Listed here are 6 crystals with the wurtzite structure together with their band gaps. The values were computed with optB88-vdW in CP2K. The crystal structures had been relaxed beforehand with a different method, PBEsol. Mean atomic masses follow from the formulas alone and are not part of the computed results.

```
crystal  band gap (eV)  mean atomic mass (u)
AlN                4.4                 20.49
AlP                2.1                 28.98
SiGe               0.5                 50.36
AlAs               1.9                 50.95
NbN                0.0                 53.46
SnC                1.7                 65.36
```

The band gap ranges from 0.0 eV for NbN to 4.4 eV for AlN. In general, the mean atomic mass is lower where the band gap is larger. AlAs and SiGe do not follow the tendency. The band gap is 1.9 eV for AlAs and 0.5 eV for SiGe, so larger for AlAs, while the mean atomic mass of AlAs (50.95 u) is higher than that of SiGe (50.36 u). The series AlN 4.4 eV, AlP 2.1 eV, AlAs 1.9 eV replaces one element by the next heavier member of its group each time. The band gap decreases at every step. The mean band gap is 2.8 eV among the 3 crystals that contain aluminium and 0.7 eV among the remainder.